## Calculated band gap and volume per atom of crystals that contain oxygen

The table lists band gap and volume per atom for 11 crystals that contain oxygen. All values were calculated with r2SCAN+D4 in the unnamed code.

<table>
<tr><th>crystal</th><th>structure</th><th>band gap (eV)</th><th>volume per atom (Å³)</th></tr>
<tr><td>ZnCd3O4</td><td>C2/m</td><td>0.3</td><td>12.073</td></tr>
<tr><td>NaH3SeO5</td><td>Cc</td><td>4.6</td><td>11.315</td></tr>
<tr><td>In2O3</td><td>Ia-3</td><td>1.7</td><td>13.015</td></tr>
<tr><td>MgZnIn4O8</td><td>F-43m</td><td>2.3</td><td>12.644</td></tr>
<tr><td>CsS2O6</td><td>R-3m</td><td>1.2</td><td>11.005</td></tr>
<tr><td>CaAl4O7</td><td>C2/c</td><td>4.8</td><td>12.322</td></tr>
<tr><td>ZnHgO2</td><td>P3m1</td><td>0.0</td><td>14.105</td></tr>
<tr><td>GaCuSiO4</td><td>Cc</td><td>0.9</td><td>11.126</td></tr>
<tr><td>Na2SO4</td><td>Fddd</td><td>6.0</td><td>12.322</td></tr>
<tr><td>Ga2O3</td><td>R-3c</td><td>3.6</td><td>9.563</td></tr>
<tr><td>Ga2O3</td><td>R-3</td><td>3.6</td><td>9.994</td></tr>
</table>

Knowing the band gap of a crystal here says little about its volume per atom. ZnHgO2 and Ga2O3 (R-3c) mark the two ends of the volume per atom range. The value is 14.105 Å³ for ZnHgO2 and 9.563 Å³ for Ga2O3 (R-3c). Of the crystals listed, 3 contain gallium. Their mean volume per atom is 10.228 Å³, against 12.350 Å³ for the others.